Calculated formation energy and volume per atom of crystals of three elements

What follows is a table of formation energy and volume per atom for 12 crystals of three elements, computed with VASP 6.6.1 at the PBEsol level. The mean atomic mass is included for reference and comes from the formula, not from the calculations.

| crystal | formation energy (eV/atom) | volume per atom (Å³) | mean atomic mass (u) |
|---|---|---|---|
| Mg2CdN2 (P-3m1) | −0.3284 | 12.60 | 37.81 |
| Mn3NiN (P-4m2) | −0.2719 | 10.46 | 47.50 |
| Ga2InN3 (Cm) | −0.3708 | 12.63 | 49.38 |
| InCu3O2 (Cmme) | −0.4137 | 14.87 | 56.24 |
| LiMg2Au (Heusler) | −0.4821 | 17.24 | 63.13 |
| InSbO2 (R-3m) | −0.8177 | 16.38 | 67.14 |
| Ge9Sn4C3 (P3m1) | 0.4909 | 20.94 | 72.78 |
| MgFeTe2 (P-4m2) | −0.1459 | 30.12 | 83.84 |
| In2Ag2Si (Cm) | 0.1701 | 19.51 | 94.69 |
| In6Sb5N (P31m) | 0.0094 | 30.37 | 109.31 |
| Sb4Te5Se (Cm) | −0.1379 | 30.66 | 120.40 |
| MnFeAu2 (Pmmm) | 0.1224 | 14.90 | 126.18 |

Of all entries, Sb4Te5Se has the largest volume per atom, at 30.66 Å³, while Mn3NiN has the smallest volume per atom, at 10.46 Å³. In general, the mean atomic mass follows the volume per atom: where the volume per atom is larger, the mean atomic mass is usually higher too. One departure from this trend is Ge9Sn4C3: its volume per atom of 20.94 Å³ is larger than that of MnFeAu2 (14.90 Å³), yet its mean atomic mass, 72.78 u, is lower than the 126.18 u of MnFeAu2. The mean volume per atom is 25.80 Å³ among the 3 crystals that contain antimony and 17.03 Å³ among the rest. With volumes per atom of 30.12 Å³ and 30.66 Å³, MgFeTe2 and Sb4Te5Se are almost alike in this respect, yet their mean atomic masses differ clearly, at 83.84 u and 120.40 u.